### Density and volume per atom of crystals of four elements

The table lists the density and volume per atom of 14 crystals of four elements, calculated with PET-OMAD-S+D3(BJ) in UPET 0.3.1. Unlike the other columns, the mean atomic mass comes from the formula alone.

```json
[
  {"crystal": "Cs2NaYBr6", "structure": "Fm-3m", "mean atomic mass (u)": 86, "density (g/cm³)": 4.26, "volume per atom (Å³)": 33.41},
  {"crystal": "AlInSbAs", "structure": "Pm", "mean atomic mass (u)": 85, "density (g/cm³)": 5.10, "volume per atom (Å³)": 27.56},
  {"crystal": "CdCu2SnSe4", "structure": "I-42m", "mean atomic mass (u)": 84, "density (g/cm³)": 6.04, "volume per atom (Å³)": 23.16},
  {"crystal": "Ga2In3AsP4", "structure": "Imm2", "mean atomic mass (u)": 68, "density (g/cm³)": 4.92, "volume per atom (Å³)": 23.05},
  {"crystal": "SrCaPBr", "structure": "P4/mmm", "mean atomic mass (u)": 60, "density (g/cm³)": 3.81, "volume per atom (Å³)": 26.03},
  {"crystal": "Ba2CaTeO6", "structure": "I4/m", "mean atomic mass (u)": 54, "density (g/cm³)": 6.09, "volume per atom (Å³)": 14.68},
  {"crystal": "ZrHf2TiO8", "structure": "Pmm2", "mean atomic mass (u)": 52, "density (g/cm³)": 8.25, "volume per atom (Å³)": 10.46},
  {"crystal": "KY2CuS4", "structure": "Cmcm", "mean atomic mass (u)": 51, "density (g/cm³)": 4.04, "volume per atom (Å³)": 21.01},
  {"crystal": "InGaZnO4", "structure": "R3m", "mean atomic mass (u)": 45, "density (g/cm³)": 6.47, "volume per atom (Å³)": 11.52},
  {"crystal": "AlGaIn2O6", "structure": "R3", "mean atomic mass (u)": 42, "density (g/cm³)": 6.54, "volume per atom (Å³)": 10.72},
  {"crystal": "Al2Ga3InN6", "structure": "Cm", "mean atomic mass (u)": 38, "density (g/cm³)": 5.56, "volume per atom (Å³)": 11.50},
  {"crystal": "Na2SrV4O12", "structure": "P4/nbm", "mean atomic mass (u)": 28, "density (g/cm³)": 3.30, "volume per atom (Å³)": 14.02},
  {"crystal": "KLi4NbO5", "structure": "P-1", "mean atomic mass (u)": 22, "density (g/cm³)": 3.53, "volume per atom (Å³)": 10.26},
  {"crystal": "GaB5P2N4", "structure": "Cm", "mean atomic mass (u)": 20, "density (g/cm³)": 2.75, "volume per atom (Å³)": 12.17}
]
```

As a rule, where the mean atomic mass is higher, the volume per atom is larger too. ZrHf2TiO8 and Na2SrV4O12 run against this: ZrHf2TiO8 has the higher mean atomic mass (52 u against 28 u), yet its volume per atom is smaller (10.46 Å³ against 14.02 Å³). The tendency also fails for AlGaIn2O6 and GaB5P2N4: with 42 u against 20 u, AlGaIn2O6 has a higher mean atomic mass, while its volume per atom of 10.72 Å³ is smaller than GaB5P2N4's 12.17 Å³. ZrHf2TiO8 and KY2CuS4 have nearly the same mean atomic mass, 52 u and 51 u, but clearly different volumes per atom, 10.46 Å³ and 21.01 Å³. For the 6 crystals that contain oxygen, the mean volume per atom is 11.94 Å³. For the rest it is 22.24 Å³. At 33.41 Å³, the volume per atom of Cs2NaYBr6 is the largest in the table. At 10.26 Å³, that of KLi4NbO5 is the smallest.